This section looks at 14 crystals of space group Amm2. For each of them, the maximum zone-centre phonon frequency without LO shift and volume per atom were calculated with PET-OMat-S, using UPET 0.3.1.

| crystal | max. phonon at Γ, no LO shift (cm⁻¹) | volume per atom (Å³) |
|---|---|---|
| KB2C6 | 1330.61 | 14.043 |
| LiZr2FeO6 | 805.98 | 14.324 |
| Nb2Si2Ge3C | 745.43 | 18.985 |
| Hf3VO8 | 705.96 | 10.913 |
| Ti3WSi8 | 437.50 | 14.312 |
| HfTiSi4 | 433.34 | 15.406 |
| TiWSi4 | 410.67 | 14.173 |
| Mn3CoNi2P3 | 401.71 | 11.330 |
| Hf3CoNi2P3 | 377.27 | 13.947 |
| CoNi2Cu3P3 | 374.49 | 11.792 |
| MnFeNi3Pd3 | 249.30 | 13.102 |
| Ga4In4SbAs7 | 236.01 | 27.457 |
| Ga3InSb2As2 | 219.28 | 28.416 |
| MnFePd3Pt3 | 208.02 | 14.932 |

Of the crystals in the table, Ga3InSb2As2 has the largest volume per atom, at 28.416 Å³, and Hf3VO8 has the smallest volume per atom, at 10.913 Å³. Comparing the maximum zone-centre phonon frequency without LO shift with the volume per atom does not show a clear pattern in this table.